How crystals of space group Pm-3m that contain sulfur compare in bulk modulus and formation energy

None of the numbers below were measured. The bulk modulus and formation energy of these 11 crystals of space group Pm-3m that contain sulfur were calculated with PBEsol in GPAW. Mean atomic masses need no calculations of this kind, since the formula fixes them.

| crystal | bulk modulus (GPa) | mean atomic mass (u) | formation energy (eV/atom) |
|---|---|---|---|
| Mg3ZnS4 | 82.9 | 33.3 | -1.257 |
| Ge4SeS3 | 71.5 | 58.2 | -0.274 |
| ZnSn3S4 | 64.2 | 68.7 | -0.404 |
| CdSn3S4 | 63.5 | 74.6 | -0.468 |
| MgSn3S4 | 62.4 | 63.6 | -0.652 |
| Pb4SeS3 | 57.0 | 125.5 | -0.530 |
| Pb4TeS3 | 55.0 | 131.6 | -0.429 |
| Pb4Se3S | 54.1 | 137.2 | -0.529 |
| Sr4SeS3 | 51.5 | 65.7 | -2.158 |
| Ba3GeS4 | 49.3 | 76.6 | -1.521 |
| Pb4Te3S | 47.0 | 155.5 | -0.350 |

Mg3ZnS4 has the highest bulk modulus in the table, at 82.9 GPa, and Pb4Te3S the lowest, at 47.0 GPa. A higher mean atomic mass mostly comes with a lower bulk modulus. Pb4SeS3 and Sr4SeS3 go against this trend. Pb4SeS3 has the higher mean atomic mass (125.5 u against 65.7 u), yet its bulk modulus is higher, at 57.0 GPa against 51.5 GPa.